### Calculated band gap and density for crystals that contain arsenic

This table holds band gap and density for 14 crystals that contain arsenic, each obtained from r2SCAN calculations run in VASP 6.6.1.

```
crystal        structure  band gap (eV)  density (g/cm³)
Zr2AlRh4As          R-3m           0.00              9.1
In6BAs2P5           I4mm           0.00              5.7
Ga2BAs2P            Imm2           0.60              4.9
Al2In3Sb4As         Imm2           0.57              5.1
WAs2              P6_222           0.00             11.4
Al2Ga3Sb4As           Cm           0.99              4.9
Al2GaIn2Sb4As         C2           0.62              5.0
Ga2In2SbAsP2          P1           0.24              5.1
Al5GaAs6            Pmm2           1.77              4.0
ScAs           NiAs type           0.00              4.7
RuAs                Pnma           0.00              9.6
Hg2GeSnAsP3           P1           0.00              6.4
RbZn4As3          P4/mmm           0.30              5.3
MgVAsO6               Cm           2.52              3.7
```

WAs2 has the highest density in the table, 11.4 g/cm³, and MgVAsO6 the lowest, 3.7 g/cm³. Crystals with a larger band gap mostly have a lower density. The trend breaks for Al2In3Sb4As and ScAs. Although the band gap of Al2In3Sb4As is larger, at 0.57 eV against 0.00 eV, its density of 5.1 g/cm³ is higher than the 4.7 g/cm³ of ScAs. Averaged over the 5 crystals that contain gallium, the density is 4.8 g/cm³. The remaining entries average 6.8 g/cm³.